**Chromium-doped crystals: substitution energy and density of states near the Fermi level**

Table entries give the substitution energy and density of states near the Fermi level for 8 chromium-doped crystals. These values come from PBEsol calculations carried out in the unnamed code.

| crystal | crystal structure | defect | substitution energy (eV) | DOS within 0.4 eV of the Fermi level (states/eV per atom) |
|---|---|---|---|---|
| NiSbSe | P2_13 | Cr-doped, cell of 24 atoms | 0.7 | 0.46 |
| MnPd | CsCl type | Cr-doped, cell of 32 atoms | 0.6 | 0.67 |
| Nb4WMo3 | P4/mmm | Cr-doped, cell of 32 atoms | 0.5 | 0.71 |
| Ta | bcc | Cr-doped, cell of 32 atoms | 0.4 | 1.25 |
| W3Mo2 | I4/mmm | Cr-doped, cell of 25 atoms | 0.4 | 0.55 |
| W2C | P-31m | Cr-doped, cell of 27 atoms | 0.0 | 0.58 |
| Ir | fcc | Cr-doped, cell of 27 atoms | -1.1 | 0.85 |
| WN | WC type | Cr-doped, cell of 36 atoms | -1.3 | 0.50 |

The density of states near the Fermi level ranges from 0.46 states/eV per atom for Cr-doped NiSbSe to 1.25 states/eV per atom for Cr-doped Ta. In this table, the density of states near the Fermi level and the substitution energy show no clear relation.